Below are band gap and effective electron mass of 8 crystals of space group Pm that contain oxygen. None of the values is measured. They were computed in the unnamed code with r2SCAN. The structures were relaxed beforehand with PBE. Unlike the other columns, the mean atomic mass is taken from the formula. These calculations do not show whether all of these crystals can be made. Some exist only on paper.

```
crystal       band gap (eV)  mean atomic mass (u)  electron mass (mₑ)
BaSrTi2O6             2.671                  41.7                0.91
ZnPt3SO5              0.579                  76.3                0.58
BaMgSeO               2.418                  64.2                0.45
BaZnSeO               1.343                  74.4                0.43
ScAl2InCd2O8          2.009                  40.5                0.34
BaCdSeO               0.724                  86.2                0.32
Mg3ZnSn2O8            2.900                  36.0                0.29
Zn3CdO4               0.724                  46.6                0.14
```

Sorting by mean atomic mass roughly reverses the order by band gap. The crystals with a higher mean atomic mass mostly show a smaller band gap. Compare BaZnSeO with Zn3CdO4. The mean atomic mass of BaZnSeO is higher, at 74.4 u against 46.6 u. The band gap of BaZnSeO is larger, at 1.343 eV against 0.724 eV. This breaks the trend. Mean band gap: 1.152 eV for the 3 crystals that contain cadmium, 1.982 eV for all others.